**Calculated ionisation energy and minimum direct gap of films that contain scandium**

Using SIESTA with revPBE, the ionisation energy and minimum direct gap were calculated for 7 films that contain scandium, and the results are collected below. The structures used here are those obtained from an earlier relaxation with PBE.

| crystal | crystal structure | film | ionisation energy (eV) | minimum direct gap (eV) |
|---|---|---|---|---|
| ScAlMgO4(11-20) | R3m | 4.9 Å | 5.14 | 3.58 |
| Sc2SeC(11-20) | R-3m | 7.0 Å | 3.67 | 0.99 |
| Sc4InN5(110) | I4/mmm | 9.1 Å | 3.52 | 0.91 |
| Sc2AlN3(001) | Immm | 13.9 Å | 2.83 | 0.72 |
| YSc2N3(010) | Immm | 4.7 Å | 2.69 | 0.55 |
| YScInN3(11-20) | P3m1 | 5.0 Å | 3.10 | 0.49 |
| YSc4N5(100) | C2/m | 14.1 Å | 3.30 | 0.31 |

The minimum direct gap ranges from 0.31 eV for YSc4N5(100) to 3.58 eV for ScAlMgO4(11-20). In general, the minimum direct gap is larger where the ionisation energy is higher, although the trend is not strict. The tendency does not hold for YSc4N5(100) compared with Sc2AlN3(001). Although the ionisation energy of YSc4N5(100) is higher, 3.30 eV as opposed to 2.83 eV, its minimum direct gap of 0.31 eV is smaller than the 0.72 eV of Sc2AlN3(001). Averaged over the 3 crystals that contain yttrium, the minimum direct gap is 0.45 eV. For the remaining crystals the mean is 1.55 eV.